Table of distance to the site's neighbours and change in volume per atom, point defects in crystals that contain silicon

11 point defects in crystals that contain silicon are listed below with their distance to the site's neighbours and change in volume per atom. All values were calculated with PBEsol in Quantum ESPRESSO 7.5.

<table>
<tr><th>crystal</th><th>crystal structure</th><th>defect</th><th>mean distance to neighbours (Å)</th><th>change in volume (%)</th></tr>
<tr><td>Sc2Si2O7</td><td>C2/m</td><td>25% Pb</td><td>2.3148</td><td>4.18</td></tr>
<tr><td>Si3Ge2Sn2C3</td><td>P3m1</td><td>P-doped, cell of 30 atoms</td><td>2.2280</td><td>3.76</td></tr>
<tr><td>Ti3Co3Si2Ge</td><td>P-62m</td><td>16.7% Sb</td><td>2.6360</td><td>2.73</td></tr>
<tr><td>Si3GeC2</td><td>C222_1</td><td>P-doped, cell of 24 atoms</td><td>2.2376</td><td>4.59</td></tr>
<tr><td>ZrSiC2</td><td>R3m</td><td>25% Sb</td><td>2.1512</td><td>0.21</td></tr>
<tr><td>HfSi3O8</td><td>C2/m</td><td>6.25% N</td><td>1.9008</td><td>0.58</td></tr>
<tr><td>SiC</td><td>R3m</td><td>14.3% Al</td><td>1.9931</td><td>2.32</td></tr>
<tr><td>CaSi</td><td>Cmcm</td><td>Y-doped, cell of 32 atoms</td><td>3.4071</td><td>-0.73</td></tr>
<tr><td>Si</td><td>P6_3/mmc</td><td>6.25% N, −1.5% biaxial strain in the (0001) plane</td><td>2.0279</td><td>-4.18</td></tr>
<tr><td>SiGeSn2</td><td>R3m</td><td>Ga-doped, cell of 28 atoms</td><td>2.4457</td><td>-2.25</td></tr>
<tr><td>Zr3Ti2Si3</td><td>P6_3/mcm</td><td>Ag-doped, cell of 32 atoms</td><td>2.7622</td><td>0.47</td></tr>
</table>

Range of the change in volume per atom: from -4.18 % for Si with 6.25% N to 4.59 % for P-doped Si3GeC2. In this set, the distance to the site's neighbours is no guide to the change in volume per atom.